Tabulated mean nearest-neighbour distance, density of states near the Fermi level and density of crystals of three elements

Calculations with HISS+SOC in the unnamed plane-wave code provided the mean nearest-neighbour distance, density of states near the Fermi level and density of 15 crystals of three elements, which are listed in the table below. The mean atomic mass requires no calculation, since it is determined by the formula alone.

```
crystal           mean nearest-neighbour distance (Å)  DOS within 0.2 eV of the Fermi level (states/eV per atom)  mean atomic mass (u)  density (g/cm³)
NbVN2 (P3m1)                                    1.867                                                       0.16                    43              6.2
AlWN2 (P3m1)                                    1.883                                                       0.45                    60              9.1
CoPdO2 (R-3m)                                   1.907                                                       0.07                    49              8.1
NbAlN2 (P3m1)                                   1.931                                                       0.37                    37              5.2
WMoN2 (P3m1)                                    1.958                                                       0.41                    77             11.2
V3MoN4 (P-6m2)                                  2.054                                                       0.17                    38              7.4
Ti3MoN4 (P-6m2)                                 2.115                                                       0.27                    37              6.5
Ta3MoN4 (P-6m2)                                 2.194                                                       0.27                    87             13.9
TiTaN (P4/nmm)                                  2.207                                                       0.38                    81             10.8
TaNbN (P4/nmm)                                  2.229                                                       0.42                    96             12.3
NiPtSi2 (Pmn2_1)                                2.327                                                       0.22                    77              9.7
RhIrMo6 (Pm-3)                                  2.520                                                       0.67                   109             12.1
RhIrW6 (Pm-3)                                   2.552                                                       0.64                   175             19.0
Ta6RhIr (Pm-3)                                  2.634                                                       0.26                   173             17.1
Co2Sn3Pb (Fmm2)                                 2.679                                                       0.30                   114             10.5
```

The highest density in the table belongs to RhIrW6 (19.0 g/cm³), the lowest to NbAlN2 (5.2 g/cm³). For most pairs of crystals, the one with the higher mean atomic mass also has the higher density. One counterexample is Co2Sn3Pb, whose mean atomic mass of 114 u is higher than that of Ta3MoN4 (87 u). Its density of 10.5 g/cm³ is nevertheless lower than the 13.9 g/cm³ found for Ta3MoN4. Density equals mean atomic mass over volume per atom, so the larger volume per atom of Co2Sn3Pb, 17.899 Å³ against 10.373 Å³ for Ta3MoN4, makes it the less dense crystal despite its heavier atoms. The 3 crystals that contain iridium have a mean density of 16.1 g/cm³, while the others average 9.2 g/cm³.